Crystals of space group P-31m: lattice parameter a, formation energy and net spin moment per atom

The table below holds lattice parameter a, formation energy and net spin moment per atom for 6 crystals of space group P-31m. All values were calculated with rev-vdW-DF2 using VASP 6.6.1.

| crystal | a (Å) | formation energy (eV/atom) | net moment per atom (μB) |
|---|---|---|---|
| ZrTiCl6 | 6.25 | -1.88 | 0.071 |
| TiV2S6 | 5.61 | -1.16 | 0.120 |
| TiCl3 | 5.95 | -1.79 | 0.250 |
| NbMnCl6 | 6.19 | -1.31 | 0.500 |
| NbMnBr6 | 6.57 | -1.07 | 0.500 |
| NbMnI6 | 7.08 | -0.76 | 0.500 |

In most rows a larger net spin moment per atom goes with a higher formation energy. Exception: TiCl3 has the larger net spin moment per atom (0.250 μB vs 0.120 μB for TiV2S6), but its formation energy is lower (-1.79 eV/atom vs -1.16 eV/atom). Down the group, formation energy rises at each step: NbMnCl6 -1.31 eV/atom, NbMnBr6 -1.07 eV/atom, NbMnI6 -0.76 eV/atom.